**Computed density, mean nearest-neighbour distance, transverse speed of sound and Young's modulus of crystals of three elements**

Calculations with PET-MAD-S 1.6, run in UPET, gave the density, mean nearest-neighbour distance, transverse speed of sound and Young's modulus of 10 crystals of three elements, which are listed in the table.

```
crystal            density (g/cm³)  mean nearest-neighbour distance (Å)  transverse speed of sound (km/s)  Young's modulus (GPa)
ZnSiN2 (R-3m)                5.933                               1.9835                               4.4                  301.8
ScIn3N4 (Pm-3m)              7.534                               2.3066                               3.9                  280.6
ZnCd2N2 (I4/mmm)             7.338                               2.0591                               2.3                  108.2
In2TeS (Cm)                  5.561                               2.6402                               1.7                   40.2
CsTlI2 (P-3m1)               4.883                               3.6357                               1.0                   13.0
ZnCdTe2 (Pmc2_1)             5.669                               2.6962                               1.7                   42.4
HfTaC2 (P2/m)               13.599                               2.2530                               3.4                  381.1
MgReN2 (P6_3/mmc)           10.454                               2.1211                               3.8                  364.2
HfTiTe4 (Pc)                 7.364                               2.8226                               1.9                   67.0
Pd6SiGe2 (P-6)              10.119                               2.5016                               1.9                  100.9
```

Across the table, the transverse speed of sound was generally higher for crystals whose Young's modulus was higher. HfTaC2 did not follow this tendency. Its Young's modulus was higher than that of ZnSiN2 (381.1 GPa against 301.8 GPa), yet its transverse speed of sound was lower, at 3.4 km/s against 4.4 km/s. Splitting the table gave a mean Young's modulus of 49.9 GPa for the 3 crystals that contain tellurium and of 221.4 GPa for the rest. In this set, the Young's modulus was highest for HfTaC2, with 381.1 GPa, and lowest for CsTlI2, with 13.0 GPa.